### Point defects in crystals that contain indium: defect formation energy and maximum shift of a host atom

The table below lists the defect formation energy and maximum shift of a host atom of 8 point defects in crystals that contain indium, calculated with PET-OMat-S+D3(BJ) in UPET 0.3.1.

```
crystal     crystal structure                                                       defect  defect formation energy (eV)  max. shift of a host atom (Å)
YSc2InN4                 Pmmm                            Ar interstitial, cell of 33 atoms                          8.52                            0.6
Ga3InS4                  P3m1                    S vacancy (site 4 of 4), cell of 31 atoms                          3.21                            0.2
Al2GaIn2P5              I-4m2                             P interstitial, cell of 31 atoms                          2.76                            1.2
Ga3InP4                   R3m             Ga-on-P antisite (site 3 of 4), cell of 32 atoms                          2.36                            0.1
In4Te2SeS                P3m1            Te-on-In antisite (site 1 of 4), cell of 32 atoms                          1.91                            0.3
GaIn2Sb2As                 Pm  In-on-As antisite (next to 2 Ga and 2 In), cell of 24 atoms                          1.39                            0.2
GaIn3N4                   R3m                    N vacancy (site 1 of 4), cell of 31 atoms                          1.10                            0.1
GaIn3Se3S                P3m1             S-on-Se antisite (site 1 of 3), cell of 32 atoms                         -0.26                            0.0
```

Of the crystals listed, the P interstitial in Al2GaIn2P5 has the largest maximum shift of a host atom, at 1.2 Å, while the S-on-Se antisite in GaIn3Se3S has the smallest, at 0.0 Å. As a rule, though not without exceptions, a higher defect formation energy goes together with a larger maximum shift of a host atom in this table. An exception is the Ga-on-P antisite in Ga3InP4: its defect formation energy (2.36 eV) is higher than that of the In-on-As antisite in GaIn2Sb2As (1.39 eV), yet its maximum shift of a host atom (0.1 Å) is smaller than that of the In-on-As antisite in GaIn2Sb2As (0.2 Å).

The defect energies are for neutral defects, with atoms exchanged against the pure elements.